Table: formation energy, Drude plasma energy and product of resistivity and mean free path of crystals that contain aluminium

Calculated values of formation energy, Drude plasma energy and product of resistivity and mean free path for 12 crystals that contain aluminium are given below. All runs used r2SCAN in the unnamed plane-wave code.

| crystal | structure | formation energy (eV/atom) | Drude plasma energy (eV) | resistivity × mean free path (×10⁻¹⁶ Ω m²) |
|---|---|---|---|---|
| AlRh2Mo | P4/mmm | −0.655 | 5.249 | 13.55 |
| AlAgPtRu | F-43m | −0.166 | 5.182 | 7.80 |
| AlCu2Pt | Heusler | −0.375 | 8.460 | 7.45 |
| Al5Cu | P2/m | −0.020 | 9.469 | 7.01 |
| Ta2AlRu3 | P4/mmm | −0.606 | 3.932 | 12.35 |
| La3AlO | Pm-3m | −1.462 | 3.857 | 18.78 |
| Ta2Al3Pt | R-3m | −0.675 | 3.997 | 16.13 |
| Al4Pt | I4/mmm | −0.395 | 7.396 | 9.91 |
| Al3Ag | P4/mmm | −0.001 | 9.433 | 7.67 |
| ZrAl | Cmcm | −0.530 | 4.411 | 13.55 |
| TaAl3Ni2 | P4/mmm | −0.560 | 4.775 | 13.00 |
| Al5Ag | P4/mmm | 0.004 | 9.580 | 7.13 |

- Crystals with a larger product of resistivity and mean free path mostly had a lower formation energy.
- Against this tendency, the formation energy of ZrAl (−0.530 eV/atom) was higher than that of Ta2AlRu3 (−0.606 eV/atom), even though ZrAl had the larger product of resistivity and mean free path (13.55 ×10⁻¹⁶ Ω m² against 12.35 ×10⁻¹⁶ Ω m²).
- Al5Ag came out with the highest formation energy (0.004 eV/atom), while La3AlO had the lowest formation energy (−1.462 eV/atom).